### Crystals of space group R-3m that contain copper: density, lattice parameter a and band gap

Below are the density, lattice parameter a and band gap of 6 crystals of space group R-3m that contain copper. All values were calculated at the LDA level with the unnamed plane-wave code.

| crystal | density (g/cm³) | a (Å) | band gap (eV) |
|---|---|---|---|
| Cu4Pt | 12.5 | 2.59 | 0.0 |
| NiCu3 | 9.7 | 2.46 | 0.0 |
| TiCu | 7.0 | 2.61 | 0.0 |
| GaCuO2 | 6.5 | 2.94 | 1.2 |
| Cu2BrCl | 6.2 | 3.60 | 0.2 |
| LaCuO2 | 5.7 | 3.80 | 2.4 |

As a rule, though not without exceptions, a larger lattice parameter a goes together with a larger band gap in this table. An exception is Cu2BrCl: its lattice parameter a (3.60 Å) is larger than that of GaCuO2 (2.94 Å), yet its band gap (0.2 eV) is smaller than that of GaCuO2 (1.2 eV).

With LDA, calculated band gaps tend to be smaller than the measured values.